For 15 crystals that contain phosphorus, we calculated the volume per atom and density with SevenNet-0 in SevenNet, and the results are collected in the table below. The column of mean atomic masses follows from the composition alone and required no calculation.

| crystal | mean atomic mass (u) | volume per atom (Å³) | density (g/cm³) |
|---|---|---|---|
| TiVP2 (Imm2) | 40 | 14.4 | 4.63 |
| Pd3P (Pnma) | 88 | 14.9 | 9.74 |
| Nb2AsP (Imm2) | 73 | 17.2 | 7.05 |
| Al6P5N (C222) | 28 | 18.6 | 2.46 |
| GaInP2 (R-3m) | 62 | 18.9 | 5.40 |
| AlP (wurtzite) | 29 | 20.8 | 2.31 |
| AlGa3As2P2 (Cm) | 56 | 22.2 | 4.18 |
| Y4P3S (Pm-3m) | 60 | 22.5 | 4.44 |
| Al3GaIn2P6 (P31m) | 47 | 22.5 | 3.48 |
| BaAg2AsP (I4mm) | 92 | 22.9 | 6.65 |
| Al3InAs2P2 (Pm) | 51 | 23.3 | 3.62 |
| AlIn3P4 (P-43m) | 62 | 24.9 | 4.13 |
| InP (zinc blende) | 73 | 26.4 | 4.58 |
| LiInPCl (P-6m2) | 47 | 27.7 | 2.82 |
| AlIn4Sb2P3 (Cm) | 82 | 28.7 | 4.76 |

At 9.74 g/cm³, the density of Pd3P is the highest in the table. That of AlP, 2.31 g/cm³, is the lowest. There is a clear tendency for the density to be higher in crystals whose mean atomic mass is higher. Exceptions do occur. AlIn3P4 has a higher mean atomic mass than TiVP2 (62 u against 40 u), yet its density is lower (4.13 g/cm³ against 4.63 g/cm³). AlIn3P4 is less dense than TiVP2 even though its atoms are heavier on average. The reason is the volume per atom, 24.9 Å³ for AlIn3P4 against 14.4 Å³ for TiVP2, which enters the density as the divisor of the mean atomic mass. Likewise, InP shows a higher mean atomic mass than GaInP2 (73 u and 62 u, respectively) but a density that is lower (4.58 g/cm³ against 5.40 g/cm³). Despite heavier atoms, InP falls below GaInP2 in density. Each atom of InP occupies 26.4 Å³, compared with 18.9 Å³ in GaInP2, and since density is mean atomic mass over volume per atom, this larger volume decides the comparison. Separating the 7 crystals that contain aluminium from the rest gives mean densities of 3.56 g/cm³ and 5.66 g/cm³, respectively. It should be kept in mind that calculations of this kind say nothing about whether all of these crystals can be made. Several exist only on paper.